This page collects calculated values of Poisson's ratio, bulk modulus and Young's modulus for 16 crystals that contain hafnium. All calculations were carried out in UPET with PET-OMat-S.

\begin{tabular}{lrrrr}
\hline
crystal & structure & Poisson's ratio & bulk modulus (GPa) & Young's modulus (GPa) \\
\hline
Hf2NbMo3N6 & P-62m & 0.2509 & 312 & 467 \\
Zr2Hf4C5N & Pm & 0.2063 & 233 & 410 \\
Zr2Hf3C5 & C2/m & 0.2145 & 230 & 394 \\
Hf4TiCrN6 & Cmmm & 0.2570 & 245 & 357 \\
Hf4NbCrN6 & P-3m1 & 0.2791 & 253 & 336 \\
Zr2HfN3 & I4/mmm & 0.2703 & 240 & 331 \\
Zr2HfCrN4 & C2/m & 0.2880 & 242 & 308 \\
Hf2VO6 & P-3m1 & 0.2981 & 245 & 297 \\
HfTa3Al2C2 & P3m1 & 0.2389 & 173 & 271 \\
ZrHf3N2 & Amm2 & 0.2758 & 183 & 247 \\
ZrHfW2Si4 & Pm & 0.2839 & 177 & 230 \\
HfNb3O8 & C2/m & 0.3263 & 210 & 220 \\
Hf3IrSi4 & Pm & 0.3151 & 158 & 176 \\
HfTiAg3 & P4mm & 0.3523 & 114 & 101 \\
Mg2ZrHfS6 & R3 & 0.3183 & 72 & 79 \\
MgHfHg6 & P-6m2 & 0.4492 & 59 & 18 \\
\hline
\end{tabular}

Crystals with a higher Poisson's ratio tend to have a lower Young's modulus, although the trend is not without exceptions. The trend does not hold for Hf4NbCrN6 and HfTa3Al2C2. Although the Poisson's ratio of Hf4NbCrN6 is higher (0.2791 compared with 0.2389), its Young's modulus of 336 GPa is higher than the 271 GPa of HfTa3Al2C2. A mean Poisson's ratio of 0.2199 is found for the 3 crystals that contain carbon, against 0.3049 for all other entries. Among the crystals listed, MgHfHg6 has the highest Poisson's ratio, at 0.4492, while Zr2Hf4C5N has the lowest, at 0.2063.